The table lists Young's modulus and elastic constant C12 for 18 crystals of space group P3m1. All values were calculated with PBEsol in VASP.

```
crystal      Young's modulus (GPa)  C12 (GPa)
LuZnAgP2                    118.28       65.1
InBAsN                      165.37       69.6
Cd3Te2S                      39.69       34.8
Al2InBi3                     48.25       28.4
MgZnCd2Te4                   38.36       33.0
Cd6SeS5                      47.16       51.1
HfTi2CN2                    467.71      138.0
Al6AsP5                     114.05       55.0
Al5BSb6                      75.37       38.1
Cd4SeS3                      46.24       50.4
MgZnHgS3                     53.88       50.9
Zn3HgTe2Se2                  52.78       39.2
ZnCd2S3                      56.08       48.6
MgZnCd2S4                    53.06       51.5
B3BiSbAs                    198.70       49.0
GaBN2                       348.24      162.8
LaEuO3                      119.00      126.3
Si3SnC4                     348.84      101.5
```

The Young's modulus ranges from 38.36 GPa for MgZnCd2Te4 to 467.71 GPa for HfTi2CN2. The table shows a tendency. As the elastic constant C12 grows, the Young's modulus mostly grows as well. One exception is Cd6SeS5. Its elastic constant C12 of 51.1 GPa exceeds the 38.1 GPa of Al5BSb6. Its Young's modulus, 47.16 GPa, is nevertheless lower than the 75.37 GPa of Al5BSb6. The 3 crystals that contain nitrogen have a mean Young's modulus of 327.11 GPa. For the others the mean is 93.98 GPa.